Change in volume per atom and distance to the site's neighbours of point defects in crystals that contain magnesium from calculation

Below are 12 point defects in crystals that contain magnesium. For each one, UPET 0.3.1 calculations at the PET-OMat-S level give the change in volume per atom and distance to the site's neighbours shown.

```
crystal,crystal structure,defect,change in volume (%),mean distance to neighbours (Å)
Mg2GeO4,spinel,"B-doped, cell of 56 atoms",-1.877,1.5566
MgHfTiO5,C2/m,"Zr-doped, cell of 48 atoms",0.195,2.1041
Mg2PN3,Cmc2_1,"Se-doped, cell of 36 atoms",6.215,2.2422
MgZn2O3,P3m1,"Ag-doped, cell of 48 atoms",1.142,2.2512
Y4MgZnS8,F-43m,12.5% P,0.671,2.3486
CaMgF4,Cmmm,"Sb-doped, cell of 24 atoms",6.036,2.4376
Mg3ZnCd2Se6,Cm,5.56% P,-0.298,2.4594
MgHg4S5,R3m,"Sb-doped, cell of 30 atoms",-1.263,2.6579
SrMg2N2,P-3m1,25% Sb,12.042,2.6705
MgCdHgTe3,P3m1,"Li-doped, cell of 36 atoms",-0.924,2.7650
Mg5ZnSe6,Cmmm,16.7% Br,3.883,2.8510
MgCu2GeTe4,I-42m,"Pb-doped, cell of 40 atoms",3.558,3.1154
```

If you sort by change in volume per atom, the distances to the site's neighbours come out with no clear pattern. SrMg2N2 with 25% Sb has the largest change in volume per atom in the table, 12.042 %, and B-doped Mg2GeO4 has the smallest, -1.877 %.